Computed values of density of states near the Fermi level and Fermi velocity for crystals of space group R-3m

The density of states near the Fermi level and Fermi velocity of 11 crystals of space group R-3m were obtained from BLYP calculations run in SIESTA 5.4.2, and the results are tabulated here. The crystal structures had been relaxed with PBEsol before these calculations. Unlike the other columns, the mean atomic mass followed directly from the chemical formula.

| crystal | mean atomic mass (u) | DOS within 0.2 eV of the Fermi level (states/eV per atom) | mean Fermi velocity (×10⁵ m/s) |
|---|---|---|---|
| NiPd | 82.6 | 1.5 | 2.944 |
| CoAg | 83.4 | 1.1 | 3.309 |
| NiPt | 126.9 | 1.4 | 3.415 |
| NiCu | 61.1 | 0.9 | 3.465 |
| CoNi | 58.8 | 1.1 | 3.526 |
| NiRu | 79.9 | 1.3 | 3.720 |
| RhRu3 | 101.5 | 1.0 | 5.779 |
| IrRu3 | 123.9 | 1.0 | 6.326 |
| CuPt | 129.3 | 0.4 | 8.007 |
| GeBiTe2 | 134.2 | 0.5 | 9.648 |
| Ag3Au | 130.1 | 0.2 | 13.906 |

Crystals with a higher density of states near the Fermi level mostly had a lower Fermi velocity. The tendency did not hold for NiRu and NiCu. NiRu had a density of states near the Fermi level of 1.3 states/eV per atom and a Fermi velocity of 3.720 ×10⁵ m/s, while NiCu had 0.9 states/eV per atom and 3.465 ×10⁵ m/s, so the higher density of states near the Fermi level came with the higher Fermi velocity. The Fermi velocity ranged from 2.944 ×10⁵ m/s for NiPd to 13.906 ×10⁵ m/s for Ag3Au. Splitting the table into the 5 crystals that contain nickel and the rest gave mean Fermi velocities of 3.414 ×10⁵ m/s and 7.829 ×10⁵ m/s.